This section reports calculated values of the defect formation energy and gap between filled and empty levels for 10 point defects in crystals that contain selenium. All calculations were carried out in Quantum ESPRESSO at the PBE level.

```
crystal    crystal structure                                      defect  defect formation energy (eV)  gap between filled and empty levels (eV)
Cd6Se5S                   Cm  Cd vacancy (site 5 of 6), cell of 23 atoms                           3.4                                     0.000
ZnCd5Se5S                 Pm  Cd vacancy (site 5 of 5), cell of 23 atoms                           3.2                                     0.000
Cd2SeSO8                  Pm   O vacancy (site 2 of 6), cell of 23 atoms                           0.9                                     2.443
ZnSe                wurtzite           Cu interstitial, cell of 37 atoms                           2.5                                     0.000
Pb2SeS                  R-3m         Se-on-Pb antisite, cell of 28 atoms                           2.3                                     0.504
Na2SeO4                 Fddd                Se vacancy, cell of 27 atoms                          10.5                                     1.971
ZnHg2SeS2               P3m1         Hg-on-Zn antisite, cell of 24 atoms                           1.0                                     0.000
Y2SeO2                 P-3m1           Cu interstitial, cell of 31 atoms                           3.0                                     0.000
Se                    P3_121                Se vacancy, cell of 26 atoms                           1.1                                     0.303
LiInSe2               Pna2_1                In vacancy, cell of 31 atoms                           4.0                                     0.107
```

For the crystals considered here, the gap between filled and empty levels and the defect formation energy vary largely independently of each other. Among the entries, the Se vacancy in Na2SeO4 has the highest defect formation energy, at 10.5 eV, and the O vacancy in Cd2SeSO8 has the lowest defect formation energy, at 0.9 eV. The defect energies are given for neutral defects, with atoms exchanged with the pure elements.